## Table of density of states near the Fermi level, net spin moment per atom and degree of spin polarisation near the Fermi level for crystals that contain chromium

In the table, 9 crystals that contain chromium are listed together with their density of states near the Fermi level, net spin moment per atom and degree of spin polarisation near the Fermi level, obtained from PBE calculations performed in GPAW. Unlike the other columns, the mean atomic mass is obtained directly from the composition.

| crystal | structure | DOS within 0.2 eV of the Fermi level (states/eV per atom) | net moment per atom (μB) | mean atomic mass (u) | degree of spin polarisation (%) |
|---|---|---|---|---|---|
| CaCrB2O6 | R-3 | 0.5 | 0.200 | 21 | 100 |
| TiCrO4 | Cmmm | 0.3 | 0.333 | 27 | 100 |
| VCrO3 | R32 | 0.6 | 1.000 | 30 | 100 |
| La2CrFeO6 | R-3 | 0.6 | 0.765 | 48 | 11 |
| CrNi4 | I4/m | 1.3 | 0.036 | 57 | 0 |
| MnCrAs2 | P-3m1 | 0.6 | 1.316 | 64 | 12 |
| Hf3CrC2N2 | P4mm | 0.2 | 0.346 | 80 | 20 |
| HfCrN | Cmmm | 0.8 | 0.243 | 81 | 11 |
| Zn2CrTe3 | Imm2 | 0.4 | 0.667 | 94 | 100 |

No clear relation between net spin moment per atom and degree of spin polarisation near the Fermi level is apparent in this table. Of the crystals listed, MnCrAs2 has the largest net spin moment per atom, 1.316 μB, and CrNi4 has the smallest net spin moment per atom, 0.036 μB.